**Table of change in volume per atom, distance to the site's neighbours and substitution energy for phosphorus-doped crystals that contain selenium**

I have now computed change in volume per atom, distance to the site's neighbours and substitution energy for 10 phosphorus-doped crystals that contain selenium with SevenNet-l3i5, running SevenNet 0.13.0, and the results are collected in the following table.

| crystal | crystal structure | defect | change in volume (%) | mean distance to neighbours (Å) | substitution energy (eV) |
|---|---|---|---|---|---|
| Zn4TeSe3 | P-43m | P-doped, cell of 32 atoms | −1.9 | 2.3284 | 0.685 |
| Na6ZnSe4 | P6_3mc | P-doped, cell of 44 atoms | 0.1 | 2.3512 | 2.196 |
| PdSe2 | Pa-3 | P-doped, cell of 24 atoms | −1.2 | 2.4221 | −0.187 |
| Mg2SeS | P3m1 | P-doped, cell of 32 atoms | −0.1 | 2.4579 | 2.088 |
| Cd2SeS | Cm | P-doped, cell of 24 atoms | 0.7 | 2.5637 | 1.577 |
| Sn4TeSe2S5 | Cm | P-doped, cell of 24 atoms | −1.1 | 2.5827 | 1.203 |
| Cd3Se2S | P-3m1 | P-doped, cell of 24 atoms | 0.4 | 2.7591 | 1.453 |
| NaInSe2 | R-3m | P-doped, cell of 28 atoms | −0.4 | 2.8558 | 1.540 |
| Pb4SeS3 | Pmmm | P-doped, cell of 32 atoms | −1.0 | 2.9530 | 1.311 |
| Ba3In2SeO5 | P4/mmm | P-doped, cell of 44 atoms | −0.1 | 3.9156 | 2.565 |

On the whole, a higher substitution energy is mostly found in the crystals whose change in volume per atom is larger. The trend fails for P-doped Cd2SeS and P-doped Ba3In2SeO5. P-doped Cd2SeS leads in change in volume per atom, 0.7 % to −0.1 %, and yet its substitution energy of 1.577 eV is lower than the 2.565 eV of P-doped Ba3In2SeO5. The same kind of exception appears for P-doped Cd3Se2S and P-doped Mg2SeS. With 0.4 %, the change in volume per atom of P-doped Cd3Se2S is larger than the −0.1 % of P-doped Mg2SeS, yet the substitution energy of P-doped Cd3Se2S, 1.453 eV, is lower than that of P-doped Mg2SeS, 2.088 eV. Among these results, P-doped Zn4TeSe3 has the smallest change in volume per atom (−1.9 %) and P-doped Cd2SeS the largest change in volume per atom (0.7 %).